## Densities of states near the Fermi level of crystals of space group C2/m

Below are the densities of states near the Fermi level of 10 crystals of space group C2/m. The calculations used LAK as implemented in VASP. The geometries used here come from earlier relaxations with PBE. The mean atomic mass was obtained from the formula and is not an output of the runs.

```
crystal,DOS within 0.2 eV of the Fermi level (states/eV per atom),mean atomic mass (u)
Fe4Co2NiPt,0.84,74.4
In2Ni3Sb2,0.44,92.7
Ni3Sn4,0.40,93.0
Ta3NbC4,0.32,85.5
TiTa3C4,0.28,79.8
Cr3Te4,0.27,95.2
MgAg2,0.25,80.0
Cr3Se4,0.24,67.4
Cr3S4,0.19,40.6
Sr2LaTaAs4,0.13,99.3
```

Fe4Co2NiPt has the highest density of states near the Fermi level in the table, 0.84 states/eV per atom, and Sr2LaTaAs4 has the lowest density of states near the Fermi level, 0.13 states/eV per atom. The mean atomic mass does not follow the density of states near the Fermi level in any clear way here. In the series Cr3S4 0.19 states/eV per atom, Cr3Se4 0.24 states/eV per atom, Cr3Te4 0.27 states/eV per atom, one element moves down its group and the density of states near the Fermi level rises at each step. Averaged over the 3 crystals that contain nickel, the density of states near the Fermi level is 0.56 states/eV per atom. For the rest it is 0.24 states/eV per atom.